**Calculated product of resistivity and mean free path and elastic constant C33 of crystals of space group I4mm**

For 6 crystals of space group I4mm we calculated the product of resistivity and mean free path and elastic constant C33 with PBEsol, using the unnamed code. The results are collected in the table below.

| crystal | resistivity × mean free path (×10⁻¹⁶ Ω m²) | C33 (GPa) |
|---|---|---|
| AlCuRu | 7.6 | 230 |
| HfTiNbN3 | 7.2 | 551 |
| Ti2MoCN2 | 7.6 | 569 |
| Zr2NbCN2 | 9.0 | 592 |
| HfTi2C2N | 12.4 | 594 |
| TiTaWC3 | 9.4 | 705 |

At 705 GPa, the elastic constant C33 of TiTaWC3 is the highest in the set. The lowest value, 230 GPa, belongs to AlCuRu. Crystals with a higher elastic constant C33 generally have a larger product of resistivity and mean free path as well. HfTiNbN3 and AlCuRu depart from this pattern: with 551 GPa against 230 GPa, HfTiNbN3 has the higher elastic constant C33, yet its product of resistivity and mean free path of 7.2 ×10⁻¹⁶ Ω m² is smaller than the 7.6 ×10⁻¹⁶ Ω m² found for AlCuRu.